# Comparing point defects in crystals that contain germanium by gap between filled and empty levels and maximum atomic spin moment

Here we collect 12 point defects in crystals that contain germanium and their gap between filled and empty levels and maximum atomic spin moment. Every value was calculated with mBJ, using VASP. The crystal structures had been relaxed with r2SCAN before these calculations.

| crystal | crystal structure | defect | gap between filled and empty levels (eV) | max. spin moment of an atom (μB) |
|---|---|---|---|---|
| ZrGeO4 | P4/nbm | F interstitial, cell of 25 atoms | 0.000 | 0.10 |
| Si3Ge3N8 | P-6 | 6.25% O | 0.000 | 0.12 |
| Al4GeO8 | C2/m | Al interstitial, cell of 27 atoms | 1.773 | 0.14 |
| Li2GePbS4 | I-42m | Sb-doped, cell of 32 atoms | 0.373 | 0.15 |
| GeC7 | P-43m | C vacancy (next to 3 C and 1 Ge), cell of 63 atoms | 0.146 | 0.19 |
| GeC | zinc blende | C vacancy, cell of 31 atoms | 0.000 | 0.20 |
| Sr3GeO5 | P-43m | Bi-doped, cell of 36 atoms | 1.356 | 0.21 |
| SiGe2SnO8 | C2/m | 12.5% Cl | 0.000 | 0.43 |
| Si5GeN8 | Cc | Ga-doped, cell of 28 atoms | 0.293 | 0.55 |
| SiGe5N8 | I-4 | Ge vacancy (site 1 of 2), cell of 27 atoms | 2.033 | 0.60 |
| Mg2TiGeO6 | R3 | Cu interstitial, cell of 41 atoms | 0.127 | 0.61 |
| Si3GeO8 | Cmmm | Si vacancy (site 2 of 2), cell of 23 atoms | 0.000 | 0.64 |

For these crystals, knowing the maximum atomic spin moment tells you little about the gap between filled and empty levels. The Ge vacancy in SiGe5N8 and the Cu interstitial in Mg2TiGeO6 are a good example that a similar maximum atomic spin moment does not mean a similar gap between filled and empty levels: 0.60 μB and 0.61 μB, but 2.033 eV and 0.127 eV.